**Calculated longitudinal speed of sound and bulk modulus: crystals that contain sulfur**

Calculated longitudinal speed of sound and bulk modulus of 9 crystals that contain sulfur are given below. Method: PET-OMAD-S. Program: UPET. Mean atomic mass is fixed by the formula and is not a calculated quantity.

\begin{tabular}{lrrr}
\hline
crystal & mean atomic mass (u) & longitudinal speed of sound (km/s) & bulk modulus (GPa) \\
\hline
MgS (NiAs type) & 28 & 6.795 & 67 \\
ScSbS2 (C2/c) & 58 & 4.397 & 61 \\
TiVW2S8 (Cmm2) & 60 & 5.617 & 117 \\
CdSn5S6 (C2/m) & 75 & 4.032 & 59 \\
Cd4TeSeS2 (Amm2) & 90 & 3.663 & 52 \\
MgAg2SnTe3S (Cc) & 97 & 3.187 & 37 \\
YPb3S4 (Pm-3m) & 105 & 3.553 & 62 \\
IrSbS (Pmn2\_1) & 115 & 4.841 & 138 \\
Pb4Te3S (Pm-3m) & 155 & 3.003 & 45 \\
\hline
\end{tabular}

The highest bulk modulus belongs to IrSbS, at 138 GPa. The lowest belongs to MgAg2SnTe3S, at 37 GPa. In most cases, the higher the bulk modulus, the higher the longitudinal speed of sound. One exception: YPb3S4, with bulk modulus 62 GPa, has a longitudinal speed of sound of 3.553 km/s, while CdSn5S6, with bulk modulus 59 GPa, has 4.032 km/s. So YPb3S4 has the higher bulk modulus but its longitudinal speed of sound is lower. Likewise, IrSbS has a higher bulk modulus than MgS (138 GPa against 67 GPa) and still a lower longitudinal speed of sound (4.841 km/s against 6.795 km/s). Of the crystals listed, 3 contain tellurium. Their mean bulk modulus is 45 GPa, against 84 GPa for the others.